## Calculated minimum direct gaps for crystals that contain bromine

For 16 crystals that contain bromine, we calculated the minimum direct gaps with HSE06, using VASP 6.6.1. The results are collected in the following table. The crystal structures had been relaxed with PBE+D3(BJ) before these calculations. No calculation is involved in the mean atomic mass. It is fixed by the formula.

| crystal | structure | minimum direct gap (eV) | mean atomic mass (u) |
|---|---|---|---|
| MgBr2 | CdI2 type | 5.584 | 61.4 |
| Bi2I5Br | Cm | 2.870 | 141.5 |
| AgSbBr4 | P3m1 | 1.937 | 91.5 |
| LiAlBr2Cl2 | Cm | 4.520 | 44.1 |
| Bi4BrCl3O4 | Amm2 | 3.446 | 90.5 |
| BiSbSe2Br2 | P2_1/m | 2.110 | 108.1 |
| AlCuBr4 | Cmmm | 1.918 | 68.4 |
| MgGeBr6 | R3 | 2.501 | 72.0 |
| CdBr2 | R-3m | 4.150 | 90.7 |
| SbBrO | P4/nmm | 2.824 | 72.6 |
| CdBr2 | P6_3mc | 4.025 | 90.7 |
| AuBr | P4_2/ncm | 2.520 | 138.4 |
| NaInBr4 | P3m1 | 0.481 | 76.2 |
| SnPbBr6 | R3 | 2.525 | 100.7 |
| NbIBrO | C2 | 1.795 | 78.9 |
| CdIBr | P-4m2 | 2.925 | 106.4 |

Of all crystals here, NaInBr4 comes out with the smallest minimum direct gap, 0.481 eV. At the other end is MgBr2, with 5.584 eV. Knowing the mean atomic mass of a crystal here does not tell you much about its minimum direct gap. AgSbBr4 has a mean atomic mass of 91.5 u and CdBr2 (R-3m) one of 90.7 u, nearly the same. The minimum direct gap, however, comes out as 1.937 eV for AgSbBr4 and 4.150 eV for CdBr2 (R-3m).